# Formation energy and mean nearest-neighbour distance for crystals of space group Cmmm

We calculated the formation energy and mean nearest-neighbour distance of 16 crystals of space group Cmmm with PET-OMAD-S, using UPET 0.3.1, and the results are listed below. The mean atomic mass does not come out of the calculations but follows from the chemical formula.

```
crystal      mean atomic mass (u)  formation energy (eV/atom)  mean nearest-neighbour distance (Å)
NbW5                          169                       -0.03                                 2.73
HfNb2Si3                       75                       -0.44                                 2.60
AuRh3                         126                        0.16                                 2.72
NbWMo2                        117                       -0.04                                 2.71
Ti4Si3Ge                       44                       -0.60                                 2.61
TaNbAl6                        54                       -0.37                                 2.70
HfSiS4                         56                       -0.94                                 2.34
HfTiSi2                        71                       -0.55                                 2.61
TiNbGe2                        72                       -0.42                                 2.59
ScInN2                         47                       -0.91                                 2.24
AlGaCu10Hg4                    96                        0.00                                 2.55
HfNbAl6                        54                       -0.39                                 2.73
TaV3C4                         48                       -0.54                                 2.08
NbWSi4                         65                       -0.50                                 2.64
Zr3Cu2Rh                       84                       -0.34                                 2.80
Hf4CN3                         96                       -1.76                                 2.25
```

Zr3Cu2Rh comes out on top in mean nearest-neighbour distance, at 2.80 Å, while TaV3C4 sits at the bottom with 2.08 Å. On the whole, a larger mean nearest-neighbour distance goes with a higher formation energy in this table. Expect some exceptions. Compare HfNbAl6 with AlGaCu10Hg4: HfNbAl6 has a larger mean nearest-neighbour distance (2.73 Å versus 2.55 Å), and still its formation energy of -0.39 eV/atom is lower than the 0.00 eV/atom of AlGaCu10Hg4. The mean nearest-neighbour distance of ScInN2 (2.24 Å) is very close to that of Hf4CN3 (2.25 Å). Their formation energy, -0.91 eV/atom and -1.76 eV/atom, is clearly different.